### Elastic constant C12 and elastic constant C33 in a set of crystals of space group R-3m

The table gives the elastic constant C12 and elastic constant C33 of 13 crystals of space group R-3m, all of which I computed at the PBEsol level using SIESTA 5.4.2.

| crystal | C12 (GPa) | C33 (GPa) |
|---|---|---|
| KICl2 | 15 | 16.05 |
| Ca2PI | 22 | 59.67 |
| Ca2PBr | 22 | 56.69 |
| Ca2PCl | 24 | 57.55 |
| Pb2SeS | 29 | 81.63 |
| TlPb | 33 | 56.61 |
| KCrS2 | 34 | 109.05 |
| GaP | 43 | 182.19 |
| Ag2BrCl | 45 | 57.11 |
| BaSrF4 | 52 | 109.66 |
| LiAg3O2 | 69 | 97.15 |
| MgGeN2 | 101 | 414.12 |
| AuPt | 177 | 315.30 |

Crystals with a higher elastic constant C12 tend to have a higher elastic constant C33 as well. An exception: TlPb has a higher elastic constant C12 than Ca2PI (33 GPa against 22 GPa), yet its elastic constant C33 of 56.61 GPa is lower than the 59.67 GPa of Ca2PI. Of all entries, AuPt has the highest elastic constant C12 (177 GPa) and KICl2 the lowest (15 GPa).